# Crystals of space group Cmmm, computed formation energy and volume per atom

For 9 crystals of space group Cmmm, the formation energy and volume per atom were calculated in SevenNet with SevenNet-0+D3(BJ). The results are tabulated here. The mean atomic mass is not a calculated result. It follows from the formula. These calculations do not show whether all of these crystals can be made. Some exist only on paper.

| crystal | formation energy (eV/atom) | volume per atom (Å³) | mean atomic mass (u) |
|---|---|---|---|
| Ca2Cl2O | -2.628 | 20.03 | 33.4 |
| BaSrZr2O6 | -3.337 | 14.71 | 50.3 |
| Sr2Br2O | -2.487 | 26.39 | 70.2 |
| Sr2Cl2O | -2.653 | 23.65 | 52.4 |
| LiInBr4 | -1.283 | 28.10 | 73.6 |
| Ba2Cl2O | -2.679 | 27.77 | 72.3 |
| Sr2OF2 | -3.289 | 17.18 | 45.8 |
| BaSrHf2O6 | -3.504 | 14.24 | 67.8 |
| SrZr2SnO6 | -2.883 | 14.13 | 48.5 |

The highest formation energy belongs to LiInBr4, at -1.283 eV/atom. The lowest formation energy belongs to BaSrHf2O6, at -3.504 eV/atom. A higher formation energy mostly goes with a larger volume per atom in this table. Ca2Cl2O runs against this: its formation energy is higher than that of Ba2Cl2O (-2.628 eV/atom against -2.679 eV/atom), yet its volume per atom is smaller (20.03 Å³ against 27.77 Å³). Although Ca2Cl2O and Ba2Cl2O are close in formation energy (-2.628 eV/atom and -2.679 eV/atom), the volume per atom of Ca2Cl2O is 20.03 Å³ and that of Ba2Cl2O is 27.77 Å³. Averaged over the 6 crystals that contain strontium, the formation energy is -3.026 eV/atom. Averaged over the others, it is -2.197 eV/atom.